# A table of formation energy, Young's modulus and longitudinal speed of sound for crystals that contain phosphorus

We calculated the formation energy, Young's modulus and longitudinal speed of sound of 10 crystals that contain phosphorus with PET-MAD-S 1.6 in UPET, and the results are listed below.

```
crystal            formation energy (eV/atom)  Young's modulus (GPa)  longitudinal speed of sound (km/s)
Na9Sb2P (Immm)                        -0.5123                     37                                 3.9
Lu4AsPSe3 (P-6m2)                     -1.5013                     55                                 3.6
In4BiSbP2 (Cm)                        -0.1887                     56                                 3.7
AlGa3Bi3P (Cm)                        -0.0800                     70                                 3.6
Al2GaBi2P (Imm2)                      -0.1419                     74                                 4.0
Ga6Sb3As2P (Pm)                       -0.3082                     89                                 4.5
Al5In2SbAsP5 (Cm)                     -0.5259                     95                                 5.7
Ca3Ag3As2P (P-6)                      -0.8937                    101                                 4.7
Al4SbP3 (P-43m)                       -0.5463                    102                                 6.4
B8PN7 (Cm)                            -1.0065                    721                                14.8
```

The Young's modulus ranges from 37 GPa for Na9Sb2P up to 721 GPa for B8PN7. As a rule of thumb, the longitudinal speed of sound tends to be higher where the Young's modulus is higher. There are exceptions. AlGa3Bi3P goes against this: its Young's modulus is higher than that of Na9Sb2P (70 GPa against 37 GPa), yet its longitudinal speed of sound is lower (3.6 km/s against 3.9 km/s).